## Calculated maximum gap near the Fermi level, defect formation energy and maximum shift of a host atom of point defects in crystals that contain sulfur

For 12 point defects in crystals that contain sulfur, the maximum gap near the Fermi level, defect formation energy and maximum shift of a host atom were calculated in GPAW at the PBE+D3(BJ) level and are listed below.

| crystal | crystal structure | defect | max. gap near the Fermi level (eV) | defect formation energy (eV) | max. shift of a host atom (Å) |
|---|---|---|---|---|---|
| WMoSe2S2 | P-6m2 | S vacancy, cell of 23 atoms | 0.264 | 3.75 | 0.044 |
| WMoSeS3 | P3m1 | S vacancy (site 3 of 6), cell of 35 atoms | 0.274 | 3.56 | 0.031 |
| HfSeS | P2/m | Hf interstitial, cell of 25 atoms | 0.289 | -0.97 | 0.113 |
| W2TeS3 | Imm2 | S-on-W antisite (site 3 of 3), cell of 24 atoms | 0.313 | 5.18 | 0.097 |
| Ga4Te3S | P3m1 | S-on-Te antisite (site 2 of 3), cell of 32 atoms | 0.323 | -0.74 | 0.100 |
| WMoTe2S2 | P3m1 | S vacancy (next to 3 W), cell of 23 atoms | 0.371 | 3.92 | 0.082 |
| ZrSeS | P3m1 | S-on-Se antisite, cell of 27 atoms | 0.463 | -0.49 | 0.025 |
| Hf4TiS10 | C2/m | H interstitial, cell of 31 atoms | 0.533 | 0.28 | 0.153 |
| HfSnSe2S2 | P3m1 | S interstitial, cell of 25 atoms | 0.539 | 0.99 | 1.052 |
| W2Se3S | P3m1 | Se-on-S antisite, cell of 24 atoms | 0.801 | 0.56 | 0.027 |
| SnSeS | P3m1 | S-on-Sn antisite, cell of 27 atoms | 0.897 | 2.26 | 0.162 |
| Ga4SeS3 | Imm2 | S-on-Se antisite, cell of 32 atoms | 1.365 | -0.37 | 0.032 |

Of all entries, the S-on-W antisite in W2TeS3 has the highest defect formation energy at 5.18 eV, while the Hf interstitial in HfSeS has the lowest at -0.97 eV. No clear relation between defect formation energy and maximum gap near the Fermi level shows up in this table. Splitting the table, the 5 crystals that contain tungsten average 3.39 eV in defect formation energy, while the remaining ones average 0.14 eV. All defects are taken as neutral. Their energies refer to atoms exchanged with the pure elements.